### Crystals of space group Cm that contain arsenic, calculated mean nearest-neighbour distance, bulk modulus and Young's modulus

This section collects mean nearest-neighbour distance, bulk modulus and Young's modulus for 17 crystals of space group Cm that contain arsenic. All values are my own SevenNet-l3i5 results from SevenNet.

| crystal | mean nearest-neighbour distance (Å) | bulk modulus (GPa) | Young's modulus (GPa) |
|---|---|---|---|
| GaIn5Sb4AsP | 2.6851 | 41.77 | 45 |
| Al2Ga2InSb4As | 2.6363 | 42.39 | 48 |
| GaIn5Sb2As3P | 2.6265 | 45.83 | 53 |
| GaIn5SbAs4P | 2.6094 | 47.21 | 57 |
| Al2Ga2InSb2As3 | 2.5462 | 51.73 | 61 |
| AlGa4Sb2As3 | 2.5279 | 51.80 | 64 |
| AlGa2InSbAs3 | 2.5347 | 52.74 | 64 |
| Ga2In4As5P | 2.5621 | 52.99 | 67 |
| AlGaIn3As5 | 2.5455 | 54.33 | 66 |
| Al2Ga2InSbAs4 | 2.5285 | 55.99 | 68 |
| Al2In4As5P | 2.5578 | 56.13 | 67 |
| Al2GaIn5As2P6 | 2.4891 | 58.82 | 86 |
| AlGa4SbAs2P2 | 2.4386 | 63.56 | 84 |
| Al2GaBAs4 | 2.2930 | 65.09 | 79 |
| Ga5AsP4 | 2.3877 | 69.41 | 95 |
| Al3GaIn2As3N3 | 2.0976 | 81.81 | 69 |
| Hf2MnAs2 | 2.5509 | 85.99 | 93 |

At the top end of mean nearest-neighbour distance is GaIn5Sb4AsP with 2.6851 Å. At the bottom end is Al3GaIn2As3N3 with 2.0976 Å. Crystals with a higher bulk modulus mostly have a smaller mean nearest-neighbour distance. Al2In4As5P goes against this. Its bulk modulus is higher than that of AlGa4Sb2As3 (56.13 GPa against 51.80 GPa), yet its mean nearest-neighbour distance is larger (2.5578 Å against 2.5279 Å).